### Crystals of space group P2: calculated density and lattice parameter c

We calculated the density and lattice parameter c of 12 crystals of space group P2 using LDA as implemented in SIESTA, and the results are collected in the following table.

| crystal | density (g/cm³) | c (Å) |
|---|---|---|
| Si4GeSn3 | 4.5 | 5.84 |
| ZrHfTiMoO8 | 5.9 | 5.72 |
| Sc2TaNbO8 | 6.1 | 5.04 |
| ZrHfNbMoO8 | 6.2 | 5.76 |
| TiTaMoSi6 | 6.7 | 4.67 |
| AuMo2SbO8 | 7.1 | 5.40 |
| ZnCdWMoO8 | 7.2 | 4.93 |
| MgCdW2O8 | 7.6 | 4.98 |
| TiTaWSi6 | 7.9 | 4.67 |
| InCuW2O8 | 8.3 | 4.95 |
| AgAuSn6Bi2 | 9.3 | 6.67 |
| AuPdSn6Bi2 | 9.6 | 6.64 |

Within this table, the density and the lattice parameter c show no clear relation to each other. The density is highest for AuPdSn6Bi2 (9.6 g/cm³) and lowest for Si4GeSn3 (4.5 g/cm³).